### Table of maximum shift of a host atom and density of states near the Fermi level for point defects in crystals that contain arsenic

Listed are 10 point defects in crystals that contain arsenic with their maximum shift of a host atom and density of states near the Fermi level, as calculated in VASP with r2SCAN.

```
crystal      crystal structure                                            defect  max. shift of a host atom (Å)  DOS within 0.4 eV of the Fermi level (states/eV per atom)
Al3In3As2N4               P3m1                 Al interstitial, cell of 37 atoms                           1.84                                                       0.08
Ag3AsO4                  P-43n                 Xe interstitial, cell of 33 atoms                           1.00                                                       0.08
GaB2As3                   P3m1  B-on-As antisite (site 5 of 6), cell of 36 atoms                           0.52                                                       0.12
Ga2AsN                    P3m1        Ga vacancy (4-fold site), cell of 35 atoms                           0.42                                                       0.13
SbAs                       R3m                      Sb vacancy, cell of 31 atoms                           0.14                                                       0.27
CuAsS                     Pnma               Cu-on-As antisite, cell of 24 atoms                           0.20                                                       0.27
SnAs                 rock salt                  H interstitial, cell of 33 atoms                           0.32                                                       0.32
CdSnAs2                   R-3m                 Cd interstitial, cell of 29 atoms                           0.45                                                       0.40
NiAs                 NiAs type               As-on-Ni antisite, cell of 32 atoms                           0.14                                                       0.50
Rh2As             antifluorite               Rh-on-As antisite, cell of 24 atoms                           0.06                                                       0.60
```

Where the density of states near the Fermi level was higher, the maximum shift of a host atom was mostly smaller. The Cd interstitial in CdSnAs2 and the Sb vacancy in SbAs did not fit the tendency. The Cd interstitial in CdSnAs2 had the higher density of states near the Fermi level, 0.40 states/eV per atom against 0.27 states/eV per atom, and still the larger maximum shift of a host atom, 0.45 Å against 0.14 Å.